Calculated bulk modulus, shear modulus, elastic constant C33 and elastic constant C44 of crystals of space group P4/nmm

The following values of bulk modulus, shear modulus, elastic constant C33 and elastic constant C44 were obtained from LDA calculations in CP2K for 9 crystals of space group P4/nmm.

```
crystal  bulk modulus (GPa)  shear modulus (GPa)  C33 (GPa)  C44 (GPa)
ZnSe                   28.1                18.58         21         16
BiIO                   37.7                22.49         31         14
PbO                    43.3                19.97         42          6
SnO                    46.3                31.86         47         31
BiBrO                  51.2                29.80         40         25
BiClO                  74.4                35.14         79         27
ZrSnTe                 97.6                64.45        193         64
ZrGeTe                 98.8                56.73        101         81
ZrSiS                 149.7               104.32        258         97
```

The elastic constant C33 is highest for ZrSiS, at 258 GPa, and lowest for ZnSe, at 21 GPa. On the whole, a higher shear modulus goes together with a higher elastic constant C33 in this table.

An exception is found in BiIO and PbO: although the shear modulus of BiIO is higher (22.49 GPa against 19.97 GPa), its elastic constant C33 is lower than that of PbO (31 GPa against 42 GPa). Separating the 3 crystals that contain zirconium from the rest gives a mean elastic constant C33 of 184 GPa for the former and 43 GPa for the latter. For BiClO 79 GPa, BiBrO 40 GPa, BiIO 31 GPa, where one element is replaced by the next one down its group, the elastic constant C33 decreases at each step.